**Mean nearest-neighbour distance, density of states near the Fermi level and Fermi velocity of crystals that contain palladium: calculated values**

The table lists the mean nearest-neighbour distance, density of states near the Fermi level and Fermi velocity of 14 crystals that contain palladium, as calculated with PBE in Quantum ESPRESSO.

| crystal | structure | mean nearest-neighbour distance (Å) | DOS within 0.2 eV of the Fermi level (states/eV per atom) | mean Fermi velocity (×10⁵ m/s) |
|---|---|---|---|---|
| Cd3Pd | Cu3Au type | 3.005 | 0.313 | 11.90 |
| Li2Pd | P6/mmm | 2.537 | 0.242 | 8.36 |
| AgAu2Pd | P-6m2 | 2.873 | 0.400 | 7.96 |
| AgPd2Bi | Heusler | 2.893 | 0.397 | 7.19 |
| MnPd | CsCl type | 2.704 | 0.535 | 6.26 |
| PdPtSi | half-Heusler | 2.483 | 0.479 | 6.20 |
| LiPd2As | Heusler | 2.664 | 0.521 | 5.25 |
| KInPd | half-Heusler | 3.045 | 0.533 | 4.88 |
| Co2Pd | CdI2 type | 2.496 | 0.878 | 3.69 |
| MnFePd2 | I-4m2 | 2.663 | 0.660 | 3.26 |
| CoNiPd | P3m1 | 2.508 | 1.244 | 2.95 |
| Pd2Pt | Immm | 2.784 | 2.078 | 2.73 |
| NiPd | P4/mmm | 2.632 | 1.694 | 2.70 |
| VPd3 | Cu3Au type | 2.757 | 1.224 | 2.21 |

No consistent trend of the Fermi velocity with the mean nearest-neighbour distance could be identified in the table. The smallest mean nearest-neighbour distance was calculated for PdPtSi and the largest for KInPd, with values of 2.483 Å and 3.045 Å respectively.